Crystals that contain gallium: maximum atomic spin moment, volume per atom, density and formation energy

Calculations with PBEsol in VASP provide the maximum atomic spin moment, volume per atom, density and formation energy of the 7 crystals that contain gallium gathered in the table below.

```
crystal     structure  max. spin moment of an atom (μB)  volume per atom (Å³)  density (g/cm³)  formation energy (eV/atom)
Cr2GaAs          P2_1                              1.23                 13.06            7.904                       -0.05
Mn3GaC          Pm-3m                              1.34                 10.65            7.687                       -0.19
Mn2GaB         Pmn2_1                              2.20                 10.91            7.242                       -0.08
MnGa2Cu        P4/mmm                              2.37                 12.93            8.281                       -0.10
MnGa2GeO6       P-6m2                              3.92                 10.80            5.580                       -1.58
Mn2GaAgTe4      I-42m                              4.17                 29.84            5.549                       -0.06
GdGa3O6            Cm                              6.77                 12.10            6.345                       -2.28
```

- The density broadly moves against the maximum atomic spin moment, so that crystals whose maximum atomic spin moment is larger tend to have a density that is lower.
- A departure from this tendency is seen for MnGa2Cu and Mn3GaC. Of the two, MnGa2Cu has the larger maximum atomic spin moment, 2.37 μB compared with 1.34 μB, whereas its density, 8.281 g/cm³, is higher than the 7.687 g/cm³ of Mn3GaC.
- The largest maximum atomic spin moment in the table belongs to GdGa3O6 and the smallest to Cr2GaAs, the two values being 6.77 μB and 1.23 μB.